### Crystals that contain cobalt: density, shear modulus and Debye temperature

We calculated the density, shear modulus and Debye temperature of 6 crystals that contain cobalt with MEAM in LAMMPS, and the table summarizes the results.

| crystal | structure | density (g/cm³) | shear modulus (GPa) | elastic Debye temperature (K) |
|---|---|---|---|---|
| MnCoNi6 | C2/m | 8.7 | 81.4 | 456.6 |
| Fe2Co4Ni | C2/m | 8.5 | 70.7 | 429.2 |
| MnFe4Co3 | Cmm2 | 8.2 | 68.5 | 427.8 |
| FeCoNi6 | Pmm2 | 8.7 | 84.5 | 464.2 |
| TiCo | CsCl type | 7.1 | 110.5 | 561.3 |
| Mn2Fe3Co3 | Pmma | 8.2 | 59.8 | 400.4 |

Ranking the crystals by shear modulus gives the same sequence as ranking them by Debye temperature, with no exceptions. The Debye temperature ranges from 400.4 K for Mn2Fe3Co3 to 561.3 K for TiCo.